**Calculated band gaps for crystals of space group I-42m**

Calculations with SCAN in GPAW 26.7.0 gave the band gaps listed here. The table holds 9 crystals of space group I-42m. Geometry: relaxed with PBEsol before the calculations shown here. Mean atomic mass comes from the formula alone. No calculation is needed.

```
crystal     mean atomic mass (u)  band gap (eV)
InB3P4                        34           0.83
LuYAl2O6                      41           4.33
Al2GaInP4                     45           1.95
ZrHf2TiO8                     52           3.87
CoCu2SnS4                     54           0.00
ZrHf2NbO8                     56           0.00
Ga3InP4                       56           1.79
BaSrHf2O6                     68           4.46
ZnCu2GeSe4                    73           0.00
```

In this table, mean atomic mass and band gap show no clear relation. Consider the 4 crystals that contain oxygen. On average their band gap is 3.17 eV. The remaining crystals average 0.91 eV.